Using UPET with PET-OMAD-S, we computed the elastic constant C11 and longitudinal speed of sound of 9 crystals that contain strontium, and the table reports the results. The mean atomic mass is given for reference and follows from the formula, not from the calculations.

```
crystal      structure  mean atomic mass (u)  C11 (GPa)  longitudinal speed of sound (km/s)
NaSrSb    half-Heusler                 77.46      38.25                                 3.2
SrHfC3N6            R3                 35.11      52.86                                 4.1
Sr2VInO6        P4/mmm                 43.70     276.90                                 6.5
SrSi2           P4_332                 47.93      83.87                                 5.3
SrB2C2          I4/mcm                 26.65     384.87                                 8.2
SrAgO2          P4/mmm                 56.87     263.06                                 5.0
Sr3BiN           Pm-3m                 97.17     107.96                                 4.3
SrWSe4          I4_1/a                 97.89      49.98                                 2.8
SrPd2      cubic Laves                100.15     125.07                                 4.0
```

The longitudinal speed of sound ranges from 2.8 km/s for SrWSe4 to 8.2 km/s for SrB2C2. A higher elastic constant C11 is mostly accompanied by a higher longitudinal speed of sound in this set, though not in every case. Compared with SrSi2, SrPd2 has a higher elastic constant C11 (125.07 GPa versus 83.87 GPa) but a longitudinal speed of sound that is lower (4.0 km/s versus 5.3 km/s), contrary to the general tendency.